The following table collects elastic constant C11 and mean nearest-neighbour distance for 15 crystals that contain nickel. These are calculated values, obtained with PET-OMat-S using UPET 0.3.1.

| crystal | structure | C11 (GPa) | mean nearest-neighbour distance (Å) |
|---|---|---|---|
| Co2NiIr | P-6m2 | 373 | 2.50 |
| ScNi2RuO6 | R3 | 271 | 1.99 |
| In2Ni6C | Fm-3m | 138 | 2.08 |
| Ni2CuSn | P-6m2 | 123 | 2.43 |
| La2TiNiO6 | P4/mmm | 329 | 2.08 |
| NiCu | CsCl type | 174 | 2.44 |
| TaAl2Ni | I-4m2 | 202 | 2.70 |
| Fe2NiRu2 | I4mm | 276 | 2.56 |
| Al3NiCuPt | P4mm | 160 | 2.57 |
| Co2NiIrAs2 | P-62m | 226 | 2.36 |
| Al2Ni3Cu3 | R-3m | 273 | 2.47 |
| NiPtRuSi6 | P3m1 | 188 | 2.39 |
| CoNiCuSn | F-43m | 134 | 2.59 |
| Al4NiPd | P4/mmm | 209 | 2.49 |
| CoNiPdPt | P4mm | 316 | 2.64 |

The elastic constant C11 ranges from 123 GPa for Ni2CuSn to 373 GPa for Co2NiIr. If we compare the elastic constant C11 with the mean nearest-neighbour distance, no clear pattern appears in this set of crystals. On average, the elastic constant C11 is 173 GPa for the 5 crystals that contain copper and 253 GPa for the rest.